**Table of defect formation energy, maximum shift of a host atom and outward shift of the neighbours for point defects in crystals that contain titanium**

Below are 17 point defects in crystals that contain titanium. For each, the defect formation energy, maximum shift of a host atom and outward shift of the neighbours were calculated. The calculations used SevenNet-l3i5 in SevenNet 0.13.0.

```
crystal     crystal structure                                                      defect  defect formation energy (eV)  max. shift of a host atom (Å)  mean outward shift of neighbours (Å)
ZrTiN2                 P4/mmm         N vacancy (next to 2 Ti and 4 Zr), cell of 31 atoms                         2.996                           0.01                                   0.0
BaSrHfTiO6              F-43m                         Sr-on-Ba antisite, cell of 40 atoms                        -0.160                           0.03                                   0.0
Ti3TlN                  Pm-3m                                Tl vacancy, cell of 34 atoms                         1.399                           0.05                                   0.0
Ti2CN                   P-3m1                   N vacancy (site 2 of 2), cell of 47 atoms                         3.171                           0.05                                   0.0
TiTaSi4                  F222                         Si-on-Ta antisite, cell of 48 atoms                         3.090                           0.08                                   0.0
TiTaNbC3                   Pm                  Ti vacancy (site 2 of 2), cell of 23 atoms                         6.070                           0.08                                   0.1
Zr2TiPtSi4                 Pm                         Zr-on-Ti antisite, cell of 32 atoms                         0.015                           0.10                                   0.0
HfTi2C3                 P-3m1                                Ti vacancy, cell of 23 atoms                         8.107                           0.10                                   0.1
ZrTiSi4                  P2/c                         Zr-on-Ti antisite, cell of 36 atoms                         0.157                           0.10                                   0.1
TiCoNiSi6                P3m1  Si vacancy (next to 1 Co, 3 Ni and 6 Si), cell of 35 atoms                         1.559                           0.14                                   0.0
HfTiGe2O8                Immm                         Hf-on-Ge antisite, cell of 36 atoms                        -5.398                           0.16                                   0.1
HfTi3O8                    Pm                   O vacancy (site 2 of 8), cell of 23 atoms                         6.098                           0.21                                   0.1
KNaTiO3                  C2/c                                Na vacancy, cell of 35 atoms                         3.165                           0.22                                   0.1
TiTaNi4                 F-43m                         Ni-on-Ta antisite, cell of 24 atoms                         0.215                           0.25                                   0.0
TiSi3O8                  Cmmm                   O vacancy (site 3 of 3), cell of 23 atoms                         5.301                           0.27                                   0.2
La2Ti2SiO9               C2/m           Si-on-Ti antisite (site 1 of 2), cell of 28 atoms                         1.367                           0.30                                  -0.1
Sr2TiRuO6                I4/m                         Ti-on-Sr antisite, cell of 30 atoms                         1.163                           1.25                                  -0.1
```

The outward shift of the neighbours and the maximum shift of a host atom are not clearly related here.

The defects are neutral. Their energies are for atoms exchanged with the pure elements.